**Crystals of space group P3m1 that contain selenium: band gaps**

We calculated the band gaps of 12 crystals of space group P3m1 that contain selenium. The method was revPBE, and the program was GPAW. Before these calculations, all structures had been relaxed with PBEsol. The column for mean atomic mass needs no calculation. The formula of each crystal determines it.

| crystal | mean atomic mass (u) | band gap (eV) |
|---|---|---|
| MgZnSe2 | 61.9 | 1.81 |
| Zn4SeS3 | 54.6 | 1.79 |
| ZnCdSeS | 72.2 | 0.70 |
| Mg2HgTe2Se | 97.2 | 0.51 |
| ZnSnSe2 | 85.5 | 0.44 |
| MnZnSe2 | 69.6 | 0.37 |
| Cd8Te3Se5 | 104.8 | 0.27 |
| Hg2TeSe | 151.9 | 0.00 |
| ZnHgSe2 | 106.0 | 0.00 |
| Mn2HgTe2Se | 107.4 | 0.00 |
| Cd2HgTe2Se | 126.6 | 0.00 |
| Hg2SeS | 128.1 | 0.00 |

- There is an inverse tendency between band gap and mean atomic mass. Crystals with a larger band gap mostly show a lower mean atomic mass.
- An example against the trend is Mg2HgTe2Se. Its band gap of 0.51 eV exceeds the 0.37 eV of MnZnSe2. Its mean atomic mass of 97.2 u is nonetheless higher than that of MnZnSe2, which is 69.6 u.
- Averaged over the 6 crystals that contain mercury, the band gap is 0.09 eV. Averaged over the rest, it is 0.90 eV.

With revPBE, calculated band gaps tend to come out smaller than measured band gaps. Whether every crystal listed here can be made is not shown by these calculations. Some are known only on paper.